**Notes on effective hole mass and minimum direct gap of crystals of three elements**

This table holds the effective hole mass and minimum direct gap of 8 crystals of three elements, calculated with PW91 in PySCF. I did not relax the structures with the method used for these numbers. They were relaxed with PBE first. The mean atomic mass needs no calculation beyond the formula itself.

| crystal | structure | hole mass (mₑ) | mean atomic mass (u) | minimum direct gap (eV) |
|---|---|---|---|---|
| Si4SnC5 | P3m1 | 0.604 | 29 | 2.58 |
| ZrGeO4 | Cmmm | 1.788 | 38 | 1.19 |
| Si3SnS8 | C2 | 1.698 | 38 | 2.27 |
| Sr3CaSe4 | Cmmm | 0.403 | 77 | 2.47 |
| CaPbS2 | P4/mmm | 0.121 | 78 | 0.75 |
| CaPbTe2 | P4/mmm | 0.134 | 126 | 1.06 |
| Pb5Te4S | I4/mmm | 0.131 | 158 | 0.49 |
| TlPbI3 | cubic perovskite | 0.120 | 158 | 1.29 |

The effective hole mass ranges from 0.120 mₑ for TlPbI3 to 1.788 mₑ for ZrGeO4. On the whole, the mean atomic mass is lower where the effective hole mass is larger. One pair that does not fit is ZrGeO4 (effective hole mass 1.788 mₑ, mean atomic mass 38 u) and Si4SnC5 (effective hole mass 0.604 mₑ, mean atomic mass 29 u). The effective hole mass of ZrGeO4 is larger, and still its mean atomic mass is higher. For CaPbS2 I get an effective hole mass of 0.121 mₑ and for TlPbI3 one of 0.120 mₑ, so nearly the same. Their mean atomic masses, 78 u and 158 u, are clearly apart.